Films that contain antimony, computed mean nearest-neighbour distance and surface energy

The following table contains the mean nearest-neighbour distance and surface energy of 7 films that contain antimony. All values are calculated, using PET-OMat-S+D3(BJ) in UPET.

| crystal | crystal structure | film | mean nearest-neighbour distance (Å) | surface energy (J/m²) |
|---|---|---|---|---|
| In4SbAs3(11-20) | P3m1 | 4.4 Å | 2.645 | 0.505 |
| Al2Ga3Sb5(11-20) | R3m | 4.3 Å | 2.633 | 0.614 |
| AlGa4Sb5(11-20) | R3m | 8.8 Å | 2.658 | 0.683 |
| Al2GaSbAs2(11-20) | P3m1 | 6.2 Å | 2.490 | 0.802 |
| Al6SbAs5(10-10) | P31m | 18.3 Å | 2.461 | 0.856 |
| RhSb3(110) | Im-3 | 9.8 Å | 2.575 | 1.278 |
| SrSb2O6(11-20) | P-31m | 10.7 Å | 2.032 | 1.405 |

The surface energy ranges from 0.505 J/m² for In4SbAs3(11-20) to 1.405 J/m² for SrSb2O6(11-20). The mean nearest-neighbour distance and the surface energy tend to move in opposite directions: where the mean nearest-neighbour distance is larger, the surface energy is mostly lower. The tendency does not hold for AlGa4Sb5(11-20) and In4SbAs3(11-20). Although the mean nearest-neighbour distance of AlGa4Sb5(11-20) is larger (2.658 Å, compared with 2.645 Å), its surface energy of 0.683 J/m² is higher than the 0.505 J/m² of In4SbAs3(11-20). The mean surface energy is 0.739 J/m² among the 4 crystals that contain aluminium and 1.063 J/m² among those that do not.